### Computed maximum zone-centre phonon frequency without LO shift and lattice parameter a for crystals with the cubic Laves structure

The table lists maximum zone-centre phonon frequency without LO shift and lattice parameter a for 9 crystals with the cubic Laves structure, all calculated with MACE-MPA-0 in MACE.

| crystal | max. phonon at Γ, no LO shift (cm⁻¹) | a (Å) |
|---|---|---|
| CsZn2 | 68.2 | 9.0637 |
| Au2Pb | 149.4 | 8.1415 |
| Au2Bi | 155.7 | 8.1171 |
| TiTa2 | 182.0 | 7.7293 |
| ZrMo2 | 209.4 | 7.6055 |
| TiMo2 | 246.2 | 7.3705 |
| TiZn2 | 273.8 | 7.1285 |
| Co2Mo | 289.8 | 6.6096 |
| MgAl2 | 302.2 | 7.6634 |

At the top of the range, CsZn2 reaches a lattice parameter a of 9.0637 Å. At the bottom stands Co2Mo with 6.6096 Å. As a rule, a larger lattice parameter a goes with a lower maximum zone-centre phonon frequency without LO shift in this table. Against the trend, the maximum zone-centre phonon frequency without LO shift of MgAl2 (302.2 cm⁻¹) is higher than that of TiMo2 (246.2 cm⁻¹), even though the lattice parameter a of MgAl2 is larger, 7.6634 Å against 7.3705 Å. TiTa2 and MgAl2 have nearly the same lattice parameter a, 7.7293 Å and 7.6634 Å, yet clearly different values of maximum zone-centre phonon frequency without LO shift: 182.0 cm⁻¹ and 302.2 cm⁻¹. Taking the 3 crystals that contain molybdenum as one group, their mean lattice parameter a is 7.1952 Å, against 7.9739 Å for the rest.